**Crystals that contain silicon: bulk modulus, volume per atom and transverse speed of sound**

Here we have 11 crystals that contain silicon. For each one, the bulk modulus, volume per atom and transverse speed of sound were calculated with PET-OMat-S in UPET.

```
crystal               bulk modulus (GPa)  volume per atom (Å³)  transverse speed of sound (km/s)
Li18Si5Ge3 (P3m1)                   37.4                 15.14                               3.7
Mg4Si3GeN8 (P1)                    163.0                 11.15                               5.5
ZrTiW2Si4 (Pmm2)                   156.4                 15.80                               2.5
SrSi2 (P4_332)                      58.5                 23.53                               3.0
SiGePbC (I2_12_12_1)                70.4                 19.70                               2.4
Li18Si3Ge5 (P3m1)                   36.3                 15.33                               3.4
Si5Ge8Sn3 (Cm)                      58.9                 24.62                               3.0
Ta2W2Si7Ge (Imm2)                  186.7                 14.41                               3.8
TiTaMo2Si4 (Pmm2)                  172.7                 15.21                               3.0
Ti2WSiC4 (P3m1)                    180.5                 12.54                               3.2
Ta3Si2Ge4 (C2)                     160.0                 15.86                               3.1
```

In the table, Mg4Si3GeN8 has the highest transverse speed of sound. That value is 5.5 km/s. At the other end sits SiGePbC, with 2.4 km/s. Put the volume per atom next to the transverse speed of sound. Where the volume per atom is larger, the transverse speed of sound is mostly lower. Not every pair follows this. For Li18Si5Ge3, the volume per atom is 15.14 Å³, above the 12.54 Å³ of Ti2WSiC4. But the transverse speed of sound of Li18Si5Ge3 is 3.7 km/s, which is higher than the 3.2 km/s of Ti2WSiC4. The same thing happens with SrSi2 and ZrTiW2Si4. SrSi2 has a volume per atom of 23.53 Å³, and ZrTiW2Si4 has 15.80 Å³. That gives SrSi2 the larger volume per atom. But in transverse speed of sound it is 3.0 km/s against 2.5 km/s, so SrSi2's transverse speed of sound is higher.